The table lists 13 bismuth-doped crystals with their distance to the site's neighbours and change in volume per atom. We calculate all values with r2SCAN in GPAW.

| crystal | crystal structure | defect | mean distance to neighbours (Å) | change in volume (%) |
|---|---|---|---|---|
| Pd2Si | P-62m | Bi-doped, cell of 27 atoms | 2.682 | 4.620 |
| Ge3N4 | P6_3/m | Bi-doped, cell of 28 atoms | 2.137 | 3.768 |
| SiGe7 | P3m1 | Bi-doped, cell of 32 atoms | 2.703 | 3.469 |
| Ge | diamond | Bi-doped, cell of 32 atoms | 2.718 | 3.078 |
| Si6Ge5Sn | Cm | Bi-doped, cell of 24 atoms | 2.694 | 3.026 |
| Si7Ge2C3 | Cm | Bi-doped, cell of 36 atoms | 2.567 | 2.217 |
| SnC | zinc blende | Bi-doped, cell of 32 atoms | 2.346 | 1.862 |
| KSnAs | P6_3mc | Bi-doped, cell of 24 atoms | 2.800 | 1.782 |
| Si4Ge3Sn2C3 | P3m1 | Bi-doped, cell of 36 atoms | 2.422 | 1.494 |
| InP | rock salt | Bi-doped, cell of 32 atoms | 2.814 | 1.166 |
| PdTe2 | Pa-3 | Bi-doped, cell of 24 atoms | 2.854 | 0.548 |
| SnPb3Te3Se | P4/mmm | Bi-doped, cell of 32 atoms | 3.209 | 0.464 |
| Au2Pb | cubic Laves | Bi-doped, cell of 24 atoms | 3.375 | 0.012 |

The distance to the site's neighbours and the change in volume per atom tend to move in opposite directions. A larger distance to the site's neighbours usually goes with a smaller change in volume per atom. An exception is Bi-doped Ge against Bi-doped Si4Ge3Sn2C3: Bi-doped Ge has the larger distance to the site's neighbours of the two (2.718 Å against 2.422 Å), yet its change in volume per atom of 3.078 % is larger than that of Bi-doped Si4Ge3Sn2C3 (1.494 %). Group the crystals. Those that contain silicon (5 of them) average 2.965 % in change in volume per atom. The remaining ones average 1.585 %.